Below you will find 10 crystals that contain caesium. Their band gaps were calculated with r2SCAN, and GPAW 26.7.0 was the program used. For the geometry, the structures were taken as relaxed earlier with PBEsol. The column with the mean atomic mass is worked out from the formula and is not an output of the calculations.

```
crystal            structure  band gap (eV)  mean atomic mass (u)
Cs2HgTeS              Pmc2_1            2.1                125.21
Cs3Rb                  Fm-3m            0.0                121.05
CsGeI2Br                Pmmm            1.6                107.85
CsSnBr3     cubic perovskite            0.5                 98.27
Cs2PdC2                P-3m1            1.8                 79.25
Cs2TeBrCl5              I4mm            2.6                 72.29
CsTiTlF6                P3m1            4.4                 55.46
Cs2ScAgF6              Fm-3m            4.2                 53.26
CsRbMnF6               F-43m            3.7                 43.03
CsAlSiO4              Pna2_1            5.5                 36.00
```

The largest band gap belongs to CsAlSiO4, at 5.5 eV. At the other end sits Cs3Rb, whose band gap of 0.0 eV is the smallest in the table. As a general pattern, the mean atomic mass tends to be lower where the band gap is larger. Some crystals may not follow it.

Looking closely, Cs2HgTeS and CsSnBr3 do not fit the pattern. The band gap is 2.1 eV for Cs2HgTeS and 0.5 eV for CsSnBr3, while the mean atomic mass is 125.21 u for Cs2HgTeS and 98.27 u for CsSnBr3, so the mean atomic mass of Cs2HgTeS is higher. If we average separately, the 3 crystals that contain fluorine reach a mean band gap of 4.1 eV, and the rest reach 2.0 eV. Keep in mind that these calculations say nothing about whether every crystal here can actually be made. Some are known only on paper.